Tantalum vacancies: maximum shift of a host atom and density of states near the Fermi level

The table below gathers 13 tantalum vacancies and gives their maximum shift of a host atom and density of states near the Fermi level, all calculated with r2SCAN in the unnamed plane-wave code.

| crystal | crystal structure | defect | max. shift of a host atom (Å) | DOS within 0.4 eV of the Fermi level (states/eV per atom) |
|---|---|---|---|---|
| TaWN2 | Pmm2 | Ta vacancy (site 1 of 2), cell of 23 atoms | 0.12 | 0.20 |
| TaNbAsP | Imm2 | Ta vacancy, cell of 35 atoms | 0.09 | 0.37 |
| Ti3TaSi4 | Pmmm | Ta vacancy, cell of 31 atoms | 0.10 | 0.56 |
| Ta2SiGe | Pmm2 | Ta vacancy (next to 4 Ge, 2 Si and 6 Ta), cell of 31 atoms | 0.19 | 0.47 |
| TaCo4Ir | F-43m | Ta vacancy, cell of 23 atoms | 0.09 | 0.93 |
| Ta4WMo5 | P4/mmm | Ta vacancy (site 2 of 2), cell of 39 atoms | 0.04 | 0.65 |
| Ta8W | I4/mmm | Ta vacancy (14-fold site), cell of 26 atoms | 0.14 | 1.17 |
| Ta2WMoC4 | Amm2 | Ta vacancy (site 1 of 2), cell of 23 atoms | 0.17 | 0.39 |
| Ta3V3B4 | P2/m | Ta vacancy (12-fold site), cell of 29 atoms | 0.09 | 0.42 |
| TaSn2 | I4/mcm | Ta vacancy, cell of 23 atoms | 0.08 | 0.57 |
| Ta3B4 | Immm | Ta vacancy (7-fold site), cell of 34 atoms | 0.08 | 0.19 |
| TaNbP2 | Cm | Ta vacancy (site 1 of 3), cell of 35 atoms | 0.07 | 0.35 |
| Ta8Pt | I4/mmm | Ta vacancy (14-fold site), cell of 26 atoms | 0.17 | 0.79 |

No consistent relation between the maximum shift of a host atom and the density of states near the Fermi level emerges from these values. The largest maximum shift of a host atom in the table belongs to the Ta vacancy in Ta2SiGe, at 0.19 Å, while the Ta vacancy in Ta4WMo5 sits at the other end with 0.04 Å.